## A table of crystals of three elements with their densities of states near the Fermi level

Below are the densities of states near the Fermi level of 17 crystals of three elements. We calculated them with vdW-DF-cx, using VASP. The structures were relaxed beforehand with r2SCAN. Unlike the other values, the mean atomic mass is simply worked out from the formula.

```json
[
  {"crystal": "Ti5Al2C3 (R-3m)", "mean atomic mass (u)": 32.9, "DOS within 0.2 eV of the Fermi level (states/eV per atom)": 0.344},
  {"crystal": "Al2CoNi (P2_1)", "mean atomic mass (u)": 42.9, "DOS within 0.2 eV of the Fermi level (states/eV per atom)": 0.758},
  {"crystal": "Zr2CN (C2/m)", "mean atomic mass (u)": 52.1, "DOS within 0.2 eV of the Fermi level (states/eV per atom)": 0.263},
  {"crystal": "Nb2CN (C2/m)", "mean atomic mass (u)": 53.0, "DOS within 0.2 eV of the Fermi level (states/eV per atom)": 0.357},
  {"crystal": "TaNbS8 (P422)", "mean atomic mass (u)": 53.0, "DOS within 0.2 eV of the Fermi level (states/eV per atom)": 0.255},
  {"crystal": "ScNbSi (Fmmm)", "mean atomic mass (u)": 55.3, "DOS within 0.2 eV of the Fermi level (states/eV per atom)": 0.575},
  {"crystal": "Zr2SiC (Pmmn)", "mean atomic mass (u)": 55.6, "DOS within 0.2 eV of the Fermi level (states/eV per atom)": 0.265},
  {"crystal": "Al6RhIr (P-6m2)", "mean atomic mass (u)": 57.1, "DOS within 0.2 eV of the Fermi level (states/eV per atom)": 0.272},
  {"crystal": "VWSi4 (Cmmm)", "mean atomic mass (u)": 57.9, "DOS within 0.2 eV of the Fermi level (states/eV per atom)": 0.328},
  {"crystal": "TiBiO3 (R-3c)", "mean atomic mass (u)": 61.0, "DOS within 0.2 eV of the Fermi level (states/eV per atom)": 0.438},
  {"crystal": "Ba2PdO3 (Immm)", "mean atomic mass (u)": 71.5, "DOS within 0.2 eV of the Fermi level (states/eV per atom)": 0.152},
  {"crystal": "Hf2TiC3 (I4/mmm)", "mean atomic mass (u)": 73.5, "DOS within 0.2 eV of the Fermi level (states/eV per atom)": 0.140},
  {"crystal": "PdPb2O3 (Immm)", "mean atomic mass (u)": 94.8, "DOS within 0.2 eV of the Fermi level (states/eV per atom)": 0.145},
  {"crystal": "Hf2CN (C2/m)", "mean atomic mass (u)": 95.7, "DOS within 0.2 eV of the Fermi level (states/eV per atom)": 0.227},
  {"crystal": "Ag6RhIr (P-6m2)", "mean atomic mass (u)": 117.8, "DOS within 0.2 eV of the Fermi level (states/eV per atom)": 0.888},
  {"crystal": "GaAuTe2 (C2/m)", "mean atomic mass (u)": 130.5, "DOS within 0.2 eV of the Fermi level (states/eV per atom)": 0.499},
  {"crystal": "TaWMo (Amm2)", "mean atomic mass (u)": 153.6, "DOS within 0.2 eV of the Fermi level (states/eV per atom)": 0.470}
]
```

Knowing the mean atomic mass of a crystal here does not help to guess its density of states near the Fermi level. ScNbSi has a mean atomic mass of 55.3 u, and Zr2SiC one of 55.6 u. That is nearly the same. Yet the density of states near the Fermi level is 0.575 states/eV per atom for ScNbSi and 0.265 states/eV per atom for Zr2SiC.